The table lists 16 crystals that contain lithium together with their minimum direct gap, volume per atom and density, as calculated with r2SCAN+D3(BJ)-ATM in the unnamed code. The mean atomic mass is given by the formula of each crystal and is not an output of the calculations.

| crystal | mean atomic mass (u) | minimum direct gap (eV) | volume per atom (Å³) | density (g/cm³) |
|---|---|---|---|---|
| Li3LaBi2 (P-3m1) | 96.28 | 0.97 | 24.08 | 6.639 |
| LiAuO (I4/mmm) | 73.30 | 1.99 | 13.17 | 9.242 |
| LiGaSe2 (I-42d) | 58.65 | 2.76 | 22.94 | 4.245 |
| Li2In2SeS3 (C2) | 52.33 | 2.53 | 23.25 | 3.737 |
| LiBiTeO6 (Imma) | 48.83 | 0.90 | 15.31 | 5.297 |
| LiTaTeO6 (Imma) | 45.72 | 3.74 | 14.77 | 5.139 |
| Li2TaNbO6 (R-3) | 38.37 | 3.47 | 10.51 | 6.065 |
| LiNbO2 (P6_3/mmc) | 32.96 | 1.85 | 9.43 | 5.806 |
| Li2GaInO4 (C2/m) | 32.80 | 3.83 | 9.82 | 5.546 |
| Na3LiNb4O12 (C2) | 31.98 | 4.35 | 13.33 | 3.985 |
| Li3AlGa2S6 (C2) | 31.63 | 2.31 | 19.37 | 2.712 |
| Li2TiF6 (P4_2/mnm) | 19.53 | 5.11 | 10.41 | 3.114 |
| LiSiNO (Pca2_1) | 16.26 | 6.39 | 9.65 | 2.797 |
| Na5LiC6 (Imm2) | 16.16 | 3.77 | 16.39 | 1.638 |
| Li5NCl2 (R-3m) | 14.95 | 2.76 | 13.21 | 1.880 |
| Li3PO4 (Pnma) | 14.47 | 6.79 | 9.62 | 2.499 |

Of the crystals in the table, LiAuO has the highest density, at 9.242 g/cm³, and Na5LiC6 the lowest, at 1.638 g/cm³. Where the mean atomic mass is higher, the density is usually higher too.

Compare Li2In2SeS3 with Li2GaInO4. The mean atomic mass is higher for Li2In2SeS3 (52.33 u against 32.80 u), but the density of Li2In2SeS3 is lower (3.737 g/cm³ against 5.546 g/cm³). Although the atoms of Li2In2SeS3 are heavier than those of Li2GaInO4, Li2In2SeS3 is less dense. Each atom in Li2In2SeS3 occupies 23.25 Å³, compared with 9.82 Å³ in Li2GaInO4, and that larger volume accounts for the difference. These calculations don't settle whether each crystal can be made. A few of them exist only on paper so far.